Below are Debye temperature, minimum direct gap and elastic constant C11 of 12 crystals of three elements, calculated with PBEsol using CP2K 2026.2. Mean atomic masses come straight from the formulas, not from the calculations.

```
crystal         structure  elastic Debye temperature (K)  minimum direct gap (eV)  mean atomic mass (u)  C11 (GPa)
LiBF4               P-43m                          383.5                    8.828                  15.6      64.38
Li3Cl2F            I4/mmm                          449.4                    6.138                  18.5      74.23
LiZnN        half-Heusler                          659.7                    0.579                  28.8     287.71
GeSnC6              P-42m                          858.4                    0.815                  32.9     378.24
GaAlP2                R3m                          472.0                    1.702                  39.7     158.91
Al4As3P             P-43m                          403.2                    1.216                  45.5     107.96
AlIn3O6                R3                          495.7                    1.619                  46.7     312.97
ScInN2             P4/mmm                          618.7                    0.759                  46.9     377.54
YInN2                R-3m                          477.8                    1.801                  57.9     322.82
SrHfO3   cubic perovskite                          518.5                    4.102                  62.8     360.47
HfPbO3   cubic perovskite                          421.3                    2.371                  86.7     346.33
Hf2P2S              P-3m1                          263.9                    0.937                  90.2      93.51
```

At the top of the range in Debye temperature stands GeSnC6 with 858.4 K. At the bottom stands Hf2P2S with 263.9 K. As a rule, the entries with a higher Debye temperature are also those with a higher elastic constant C11. The trend does not hold for LiZnN and HfPbO3. Although the Debye temperature of LiZnN is higher (659.7 K versus 421.3 K), its elastic constant C11 is lower (287.71 GPa versus 346.33 GPa). Likewise, Li3Cl2F has a higher Debye temperature than Al4As3P, 449.4 K compared with 403.2 K, while its elastic constant C11 is lower, with 74.23 GPa for Li3Cl2F and 107.96 GPa for Al4As3P. Split by whether they contain phosphorus, the crystals differ in mean Debye temperature: 379.7 K for those 3, 542.6 K for the others.